A table of band gap and lattice parameter a for crystals of space group Imm2 that contain phosphorus

For 15 crystals of space group Imm2 that contain phosphorus, the band gap and lattice parameter a were calculated with PBEsol using ABINIT, and the results are collected in the following table.

```
crystal     band gap (eV)   a (Å)
Ga2B3P5              0.28  3.4153
Al2BP3               0.71  3.5879
Al3P2N               0.22  3.5900
Ga2BP3               0.66  3.5915
Ga3P2N               0.28  3.6252
Al3AsPN              0.42  3.6855
Ga3AsPN              0.00  3.6956
Al2InP2N             0.85  3.7628
Al2GaP3              1.46  3.8680
Ga3AsP2              1.28  3.8975
In3P2N               0.00  3.9382
AlGa2As2P            1.11  3.9605
Al5SbAs2P2           0.88  4.0284
Al2InSbP2            0.25  4.0842
GaIn4Sb2P3           0.00  4.2653
```

Within this set, the lattice parameter a and the band gap do not follow each other in any clear way. In3P2N and AlGa2As2P have nearly the same lattice parameter a, 3.9382 Å and 3.9605 Å, but clearly different band gap, 0.00 eV and 1.11 eV. Averaged over the 3 crystals that contain antimony, the lattice parameter a is 4.1260 Å. For the remaining crystals the mean is 3.7182 Å.

Calculations with PBEsol usually underestimate band gaps relative to measured ones.